Listed below are 12 crystals that contain cadmium together with their elastic constant C11 and elastic constant C33. These quantities were computed at the PBEsol level, and VASP was used for all calculations.

| crystal | C11 (GPa) | C33 (GPa) |
|---|---|---|
| CdPb2Cl6 (P-31m) | 52.88 | 41.99 |
| CdHg5Te6 (P31m) | 60.21 | 72.36 |
| HgCdTe2 (P3m1) | 60.38 | 70.92 |
| CdP2 (I4_122) | 64.71 | 116.88 |
| CdHg2Te2S (P3m1) | 67.29 | 75.69 |
| Cd3TeS2 (P3m1) | 77.10 | 85.19 |
| Cd3HgS4 (P-4m2) | 90.77 | 72.99 |
| Zn2Cd3TeS4 (I-4m2) | 97.15 | 77.96 |
| CdPbSeS (R3m) | 99.39 | 92.66 |
| CdSnS2 (R-3m) | 112.49 | 94.68 |
| Cd6SeS5 (P-3m1) | 128.20 | 125.30 |
| MgCdC2O6 (R-3) | 225.93 | 121.28 |

Crystals with a higher elastic constant C33 tend to have a higher elastic constant C11 as well. Contrary to this tendency, CdP2 has a higher elastic constant C33 than Zn2Cd3TeS4 (116.88 GPa against 77.96 GPa), while its elastic constant C11 is lower (64.71 GPa against 97.15 GPa). The elastic constant C11 ranges from 52.88 GPa for CdPb2Cl6 to 225.93 GPa for MgCdC2O6.